Calculated values of surface energy and mean nearest-neighbour distance across films with (110) faces

The table below lists the calculated surface energy and mean nearest-neighbour distance of 11 films with (110) faces. All values were obtained with PET-OMat-S in UPET.

```
crystal,crystal structure,film,surface energy (J/m²),mean nearest-neighbour distance (Å)
SiO2(110),I-42d,10.6 Å,1.9,1.6019
GaN(110),zinc blende,7.9 Å,1.7,1.9235
Y2Sc3N5(110),I4/mmm,9.4 Å,0.9,2.2359
AlP(110),zinc blende,9.7 Å,0.9,2.3557
Si(110),I4_1/amd,16.9 Å,1.1,2.4641
TiWSi4(110),F222,4.1 Å,1.8,2.5066
TiSiGe(110),F222,8.4 Å,1.8,2.5508
SrSi2(110),I4_1/amd,6.2 Å,0.6,2.5997
GaSb(110),zinc blende,11.0 Å,0.4,2.6795
NaBi(110),P4/mmm,9.6 Å,0.2,3.2825
Ca(110),fcc,5.9 Å,0.5,3.8203
```

As a rule, though not without exceptions, a higher surface energy goes along with a smaller mean nearest-neighbour distance in this set. The trend does not hold for TiSiGe(110) and Y2Sc3N5(110). Although the surface energy of TiSiGe(110), 1.8 J/m², is higher than that of Y2Sc3N5(110), 0.9 J/m², its mean nearest-neighbour distance is larger, at 2.5508 Å against 2.2359 Å.